Calculated density of states near the Fermi level and substitution energy for point defects in crystals that contain antimony

Calculated with PBEsol in VASP 6.6.1, the density of states near the Fermi level and substitution energy of 9 point defects in crystals that contain antimony are collected in the table below.

\begin{tabular}{lrrrr}
\hline
crystal & crystal structure & defect & DOS within 0.4 eV of the Fermi level (states/eV per atom) & substitution energy (eV) \\
\hline
MgZrSb2 & R-3m & Sn-doped, cell of 28 atoms & 0.489 & 0.856 \\
In3Au2Sb & R3m & Ag-doped, cell of 24 atoms & 0.370 & 0.499 \\
Al2Ni12BiSb & Fmm2 & Ga-doped, cell of 32 atoms & 0.806 & 0.448 \\
Ti4Sb3 & I-43d & Ga-doped, cell of 28 atoms & 0.872 & 0.232 \\
Al2GaInSb4 & P222 & Cd-doped, cell of 32 atoms & 0.373 & -0.113 \\
Zr2CuSb3 & P-4m2 & As-doped, cell of 24 atoms & 0.566 & -0.166 \\
TiSb2 & I4/mcm & Zr-doped, cell of 24 atoms & 0.422 & -0.281 \\
GeSb2Te2Se2 & R-3m & Br-doped, cell of 28 atoms & 0.376 & -0.351 \\
In7Sb2As5 & C2/m & S-doped, cell of 28 atoms & 0.457 & -1.326 \\
\hline
\end{tabular}

Substitution energy ranges from -1.326 eV for S-doped In7Sb2As5 to 0.856 eV for Sn-doped MgZrSb2. For this set of crystals, density of states near the Fermi level and substitution energy vary without any clear connection.